# Sheets that contain iodine: mean nearest-neighbour distance, band gap, electron affinity and energy above the bulk

We consider 7 sheets that contain iodine. Their mean nearest-neighbour distance, band gap, electron affinity and energy above the bulk, given in the table, are results of rVV10 calculations carried out in the unnamed code.

```json
[
  {"crystal": "Ge3SnI8", "form": "single layer", "mean nearest-neighbour distance (Å)": 3.0820, "band gap (eV)": 1.86, "electron affinity (eV)": 4.016, "energy above the bulk (J/m²)": 0.3},
  {"crystal": "ThTe2I2", "form": "3 layers", "mean nearest-neighbour distance (Å)": 3.0315, "band gap (eV)": 0.74, "electron affinity (eV)": 4.741, "energy above the bulk (J/m²)": 0.3},
  {"crystal": "GePbI2Br2", "form": "3 layers", "mean nearest-neighbour distance (Å)": 2.9873, "band gap (eV)": 1.91, "electron affinity (eV)": 4.479, "energy above the bulk (J/m²)": 0.3},
  {"crystal": "GeSnI2Br2", "form": "2 layers", "mean nearest-neighbour distance (Å)": 2.9738, "band gap (eV)": 1.62, "electron affinity (eV)": 4.426, "energy above the bulk (J/m²)": 0.3},
  {"crystal": "MgI2", "form": "2 layers", "mean nearest-neighbour distance (Å)": 2.9528, "band gap (eV)": 3.43, "electron affinity (eV)": 3.034, "energy above the bulk (J/m²)": 0.3},
  {"crystal": "InBiI2Br4", "form": "2 layers", "mean nearest-neighbour distance (Å)": 2.8326, "band gap (eV)": 1.96, "electron affinity (eV)": 4.755, "energy above the bulk (J/m²)": 0.2},
  {"crystal": "ZnI2", "form": "2 layers", "mean nearest-neighbour distance (Å)": 2.6631, "band gap (eV)": 2.21, "electron affinity (eV)": 3.770, "energy above the bulk (J/m²)": 0.3}
]
```

On the whole, crystals with a larger band gap have a smaller mean nearest-neighbour distance. The tendency does not hold in every case. Compare Ge3SnI8 and ThTe2I2: the former has the larger band gap (1.86 eV against 0.74 eV), but its mean nearest-neighbour distance is larger (3.0820 Å against 3.0315 Å).